Screening of crystals of space group F-43m that contain hydrogen by band gap, formation energy, density and lattice parameter a

Using VASP with PBEsol, we computed the band gap, formation energy, density and lattice parameter a for a set of 11 crystals of space group F-43m that contain hydrogen, listed in the table that follows.

\begin{tabular}{lrrrr}
\hline
crystal & band gap (eV) & formation energy (eV/atom) & density (g/cm³) & a (Å) \\
\hline
CsRbMnH6 & 2.343 & -0.1123 & 2.871 & 8.6462 \\
CsKMnH6 & 2.325 & -0.1033 & 2.503 & 8.5191 \\
CsNaMnH6 & 2.238 & -0.0302 & 2.537 & 8.2806 \\
CsKNaAlH6 & 2.141 & -0.2715 & 2.677 & 8.2705 \\
BaAlAgH6 & 0.000 & -0.1869 & 4.102 & 7.6659 \\
BaAlAuH6 & 0.000 & -0.1642 & 5.416 & 7.6656 \\
BaSrFeH6 & 1.032 & -0.5334 & 4.350 & 7.5943 \\
BaAlCuH6 & 0.000 & -0.1771 & 3.816 & 7.4115 \\
BaCdFeH6 & 1.463 & -0.1931 & 5.420 & 7.2551 \\
MgFePbH6 & 0.572 & -0.0483 & 5.947 & 6.8943 \\
InBH4S & 0.000 & 0.1716 & 3.955 & 6.4758 \\
\hline
\end{tabular}

As a rule, though not without exceptions, a crystal with a higher density in this table has a smaller lattice parameter a. Compare BaAlAuH6 with InBH4S: the density is higher for BaAlAuH6 (5.416 g/cm³ against 3.955 g/cm³), while the lattice parameter a is larger (7.6656 Å against 6.4758 Å). CsRbMnH6 does not follow the tendency either. Its density of 2.871 g/cm³ is higher than the 2.537 g/cm³ of CsNaMnH6, while its lattice parameter a of 8.6462 Å is larger than that of CsNaMnH6, which is 8.2806 Å.